## Crystals of space group P2_1 that contain germanium: band gap and Poisson's ratio

The table lists the band gap and Poisson's ratio of 6 crystals of space group P2_1 that contain germanium, all calculated with r2SCAN in the unnamed code.

```
crystal  band gap (eV)  Poisson's ratio
Co2SiGe            0.0             0.28
Ru2SiGe            0.2             0.29
SiGeN2O            4.5             0.19
Re2SiGe            0.0             0.34
GeSn               0.3             0.20
Mn2SiGe            0.0             0.23
```

The Poisson's ratio and the band gap tend to move in opposite directions. Where the Poisson's ratio is higher, the band gap is mostly smaller. Compare Ru2SiGe and Mn2SiGe: the Poisson's ratio is 0.29 for Ru2SiGe and 0.23 for Mn2SiGe, while the band gap is 0.2 eV and 0.0 eV. Against the tendency, the band gap of Ru2SiGe is larger.